The table below lists the ionisation energy and minimum direct gap of 15 films with (11-20) faces. All values were calculated with HSE06 in VASP 6.6.1. Lattice and atomic positions were taken from an earlier relaxation carried out with PBEsol.

```
crystal,crystal structure,film,ionisation energy (eV),minimum direct gap (eV)
SnPbTe2(11-20),R-3m,9.0 Å,4.83,1.1
ZnTe(11-20),P6_422,7.8 Å,4.76,1.3
AlGaInP3(11-20),P3m1,5.9 Å,5.89,1.4
AlBP2(11-20),R3m,8.8 Å,5.52,1.6
Sr2IN(11-20),R-3m,7.9 Å,3.27,1.7
Pb2TeS(11-20),R-3m,8.7 Å,5.04,1.7
HgSe(11-20),wurtzite,6.5 Å,6.03,1.8
ZnCdHgSe3(11-20),P3m1,8.4 Å,6.15,2.1
AlGa2As3(11-20),P3m1,8.0 Å,5.54,2.1
Cd2HgSeS2(11-20),P3m1,8.4 Å,6.28,2.1
Al4AsP3(11-20),R3m,7.8 Å,6.13,2.3
Zn2CdTe2Se(11-20),P3m1,6.4 Å,5.91,2.6
MgS2(11-20),R-3m,3.9 Å,6.31,3.1
MgZnSe2(11-20),–,"8 Å, Se at the surface",6.62,3.3
MgZn2S3(11-20),P3m1,3.9 Å,6.87,4.1
```

The ionisation energy spans from 3.27 eV for Sr2IN(11-20) to 6.87 eV for MgZn2S3(11-20). The ionisation energy and the minimum direct gap move mostly in the same direction: a higher ionisation energy usually goes with a larger minimum direct gap. ZnCdHgSe3(11-20) and Zn2CdTe2Se(11-20) go against this tendency: ZnCdHgSe3(11-20) has the higher ionisation energy (6.15 eV against 5.91 eV), yet its minimum direct gap is smaller, 2.1 eV against 2.6 eV. With an ionisation energy of 5.89 eV for AlGaInP3(11-20) and 5.91 eV for Zn2CdTe2Se(11-20), the two crystals are almost alike in this respect, yet their minimum direct gap differs markedly, 1.4 eV compared with 2.6 eV. A mean ionisation energy of 6.60 eV is found for the 3 crystals that contain magnesium, compared with 5.45 eV for all others.